The ionisation energy and band gap of films that contain iodine

Listed below are 10 films that contain iodine together with their ionisation energy and band gap, as calculated in VASP at the PBEsol level.

```
crystal	crystal structure	film	ionisation energy (eV)	band gap (eV)
AgI(110)	rock salt	6.3 Å	5.120	0.3
CsRbSiI5Br(010)	Imm2	15.9 Å	5.590	0.3
LuCuIN(11-20)	P3m1	7.4 Å	4.029	1.4
Rb2Tl3I5(110)	–	15 Å, Rb at the surface	4.726	1.8
K2In3I5(001)	–	12 Å, K at the surface	4.367	2.0
Cd2PI(11-20)	P3m1	4.3 Å	5.690	2.3
Cs2IF(100)	P4/mbm	4.4 Å	3.607	2.6
CsBaI3(010)	Pnma	7.9 Å	5.488	3.5
CsI(110)	CsCl type	19.1 Å	4.968	3.5
Rb2IBr(110)	P4/mmm	7.1 Å	5.769	4.1
```

The band gap and the ionisation energy show no obvious connection across these crystals. The highest ionisation energy in the table belongs to Rb2IBr(110), at 5.769 eV, and the lowest to Cs2IF(100), at 3.607 eV.